**Results for fluorine-doped crystals: gap between filled and empty levels and maximum atomic spin moment**

For 12 fluorine-doped crystals, gap between filled and empty levels and maximum atomic spin moment were calculated with HSE06@PBE using GPAW 26.7.0. The results are given below. All structures were first relaxed with r2SCAN and then used as input.

| crystal | crystal structure | defect | gap between filled and empty levels (eV) | max. spin moment of an atom (μB) |
|---|---|---|---|---|
| NaIO4 | I4_1/a | F-doped, cell of 24 atoms | 1.5 | 0.153 |
| NaNO2 | Imm2 | F-doped, cell of 32 atoms | 3.0 | 0.266 |
| YPO4 | I4_1/amd | F-doped, cell of 36 atoms | 2.8 | 0.295 |
| SbAsO4 | – | F-doped, sheet, cell of 24 atoms | 2.0 | 0.205 |
| Li2GeO3 | Cmc2_1 | F-doped, cell of 36 atoms | 1.6 | 0.209 |
| Li3PO4 | Pmn2_1 | F-doped, cell of 32 atoms | 2.8 | 0.272 |
| Na2MoO4 | spinel | F-doped, cell of 28 atoms | 2.2 | 0.667 |
| Na4SeSO8 | F222 | F-doped, cell of 28 atoms | 2.1 | 0.157 |
| CaCO3 | R-3c | F-doped, cell of 40 atoms | 1.9 | 0.269 |
| SiO2 | P3_221 | F-doped, cell of 27 atoms | 2.9 | 0.293 |
| Rb3NbO8 | I-42m | F-doped, cell of 24 atoms | 1.9 | 0.210 |
| CaSeO4 | I4_1/a | F-doped, cell of 24 atoms | 1.8 | 0.159 |

The data show a tendency for gap between filled and empty levels to increase with maximum atomic spin moment: entries with a larger maximum atomic spin moment mostly have a larger gap between filled and empty levels. F-doped Na2MoO4 and F-doped NaNO2 do not follow this tendency. F-doped Na2MoO4 has the larger maximum atomic spin moment (0.667 μB against 0.266 μB), but its gap between filled and empty levels is smaller (2.2 eV against 3.0 eV).

The comparison of F-doped Li2GeO3 with F-doped Na4SeSO8 runs against the tendency too: maximum atomic spin moment is 0.209 μB for F-doped Li2GeO3 and 0.157 μB for F-doped Na4SeSO8, so F-doped Li2GeO3 has the larger maximum atomic spin moment, but gap between filled and empty levels is 1.6 eV for F-doped Li2GeO3 and 2.1 eV for F-doped Na4SeSO8, which makes it smaller for F-doped Li2GeO3. The largest maximum atomic spin moment in the table belongs to F-doped Na2MoO4 (0.667 μB), the smallest to F-doped NaIO4 (0.153 μB).